**Computed maximum atomic spin moment and lattice parameter a for crystals with the rock-salt structure**

Calculated maximum atomic spin moment and lattice parameter a for 12 crystals with the rock-salt structure follow. Method: r2SCAN, program: VASP 6.6.1. Unlike the other columns, mean atomic mass is fixed by the formula.

```json
[
  {"crystal": "GdN", "max. spin moment of an atom (μB)": 6.795, "a (Å)": 4.97, "mean atomic mass (u)": 85.63},
  {"crystal": "GdBi", "max. spin moment of an atom (μB)": 6.794, "a (Å)": 6.38, "mean atomic mass (u)": 183.12},
  {"crystal": "GdAs", "max. spin moment of an atom (μB)": 6.787, "a (Å)": 5.89, "mean atomic mass (u)": 116.09},
  {"crystal": "HoAs", "max. spin moment of an atom (μB)": 3.876, "a (Å)": 5.79, "mean atomic mass (u)": 119.93},
  {"crystal": "HoTe", "max. spin moment of an atom (μB)": 3.548, "a (Å)": 6.20, "mean atomic mass (u)": 146.26},
  {"crystal": "NdTe", "max. spin moment of an atom (μB)": 3.098, "a (Å)": 6.43, "mean atomic mass (u)": 135.92},
  {"crystal": "NdO", "max. spin moment of an atom (μB)": 3.018, "a (Å)": 5.01, "mean atomic mass (u)": 80.12},
  {"crystal": "ErP", "max. spin moment of an atom (μB)": 2.915, "a (Å)": 5.60, "mean atomic mass (u)": 99.12},
  {"crystal": "NdSb", "max. spin moment of an atom (μB)": 2.804, "a (Å)": 4.54, "mean atomic mass (u)": 133.00},
  {"crystal": "ErAs", "max. spin moment of an atom (μB)": 2.756, "a (Å)": 5.79, "mean atomic mass (u)": 121.09},
  {"crystal": "CoO", "max. spin moment of an atom (μB)": 2.690, "a (Å)": 4.21, "mean atomic mass (u)": 37.47},
  {"crystal": "ErSb", "max. spin moment of an atom (μB)": 2.685, "a (Å)": 6.20, "mean atomic mass (u)": 144.51}
]
```

Lattice parameter a ranges from 4.21 Å for CoO to 6.43 Å for NdTe. Mean atomic mass and lattice parameter a tend to rise together: where mean atomic mass is higher, lattice parameter a is usually larger. NdSb and GdAs go against this tendency. NdSb has the higher mean atomic mass (133.00 u against 116.09 u), yet its lattice parameter a is smaller: 4.54 Å against 5.89 Å. In the series ErP 5.60 Å, ErAs 5.79 Å, ErSb 6.20 Å, each step down the group gives a higher value of lattice parameter a.